Below are calculated values for 15 sheets that contain boron. The table gives the band gap and mean nearest-neighbour distance, computed with PBE in VASP 6.6.1.

<table>
<tr><th>crystal</th><th>band gap (eV)</th><th>mean nearest-neighbour distance (Å)</th></tr>
<tr><td>AlB3N4</td><td>4.074</td><td>1.501</td></tr>
<tr><td>AlB2N3</td><td>3.805</td><td>1.521</td></tr>
<tr><td>Al2BN3</td><td>3.228</td><td>1.583</td></tr>
<tr><td>Al3BN4</td><td>2.946</td><td>1.624</td></tr>
<tr><td>B4PN3</td><td>2.824</td><td>1.518</td></tr>
<tr><td>BTeCl</td><td>2.348</td><td>1.974</td></tr>
<tr><td>B2PN</td><td>1.731</td><td>1.564</td></tr>
<tr><td>B4P3N</td><td>1.519</td><td>1.650</td></tr>
<tr><td>B2CS</td><td>1.428</td><td>1.708</td></tr>
<tr><td>BP</td><td>0.907</td><td>1.855</td></tr>
<tr><td>B4SeC2S</td><td>0.896</td><td>1.723</td></tr>
<tr><td>BAs</td><td>0.754</td><td>1.958</td></tr>
<tr><td>B2SeC</td><td>0.601</td><td>1.746</td></tr>
<tr><td>BSb</td><td>0.323</td><td>2.158</td></tr>
<tr><td>GeBTe</td><td>0.000</td><td>2.165</td></tr>
</table>

In general, a larger mean nearest-neighbour distance goes with a smaller band gap. An exception to the trend: BTeCl has a larger mean nearest-neighbour distance than B4SeC2S (1.974 Å against 1.723 Å), but a larger band gap (2.348 eV against 0.896 eV). The largest band gap belongs to AlB3N4, at 4.074 eV. The smallest belongs to GeBTe, at 0.000 eV. The 4 crystals that contain aluminium have a mean band gap of 3.513 eV. The others have a mean of 1.212 eV.